A table of elastic constant C44, mean nearest-neighbour distance, elastic constant C11 and shear modulus for crystals that contain ruthenium

The table below lists the elastic constant C44, mean nearest-neighbour distance, elastic constant C11 and shear modulus of 13 crystals that contain ruthenium, all calculated with r2SCAN in the unnamed code.

\begin{tabular}{lrrrrr}
\hline
crystal & structure & C44 (GPa) & mean nearest-neighbour distance (Å) & C11 (GPa) & shear modulus (GPa) \\
\hline
NiRuSi & half-Heusler & 6 & 2.3689 & 228.24 & 8.15 \\
Ru2Ge3 & I4/mmm & 57 & 2.5910 & 268.38 & 70.52 \\
Ru2SiGe & P4/mmm & 71 & 2.5657 & 487.40 & 100.54 \\
Ta2RuW & P4/mmm & 94 & 2.7624 & 447.88 & 110.09 \\
Ru4Si3Ge & R3 & 97 & 2.3948 & 375.05 & 106.83 \\
Sr3Zr2RuO9 & P-3m1 & 99 & 2.1792 & 277.74 & 78.33 \\
RuS2 & Pa-3 & 105 & 2.2448 & 430.72 & 132.11 \\
CoRuSi4 & P4/mmm & 106 & 2.3161 & 271.81 & 69.53 \\
AlCuRu2 & I-4m2 & 113 & 2.6330 & 278.02 & 67.82 \\
AlRu & NiAs type & 125 & 2.5505 & 328.25 & 110.35 \\
AlGaRu2 & Heusler & 134 & 2.5893 & 340.99 & 112.84 \\
GaCoCuRu & P4mm & 135 & 2.4949 & 238.10 & 77.46 \\
Al4Co2CuRu & I4/mmm & 138 & 2.4557 & 334.19 & 112.00 \\
\hline
\end{tabular}

The highest elastic constant C11 belongs to Ru2SiGe (487.40 GPa) and the lowest to NiRuSi (228.24 GPa). Crystals with a higher shear modulus mostly have a higher elastic constant C11 as well.

With a shear modulus of 112.84 GPa, AlGaRu2 outranks Ru2SiGe at 100.54 GPa. Its elastic constant C11, however, comes out lower: 340.99 GPa for AlGaRu2 against 487.40 GPa for Ru2SiGe. Ta2RuW and Al4Co2CuRu have nearly the same shear modulus, 110.09 GPa and 112.00 GPa, but clearly different elastic constants C11, 447.88 GPa and 334.19 GPa. Calculations like these say nothing about whether each crystal can be made, and some of the crystals are purely theoretical.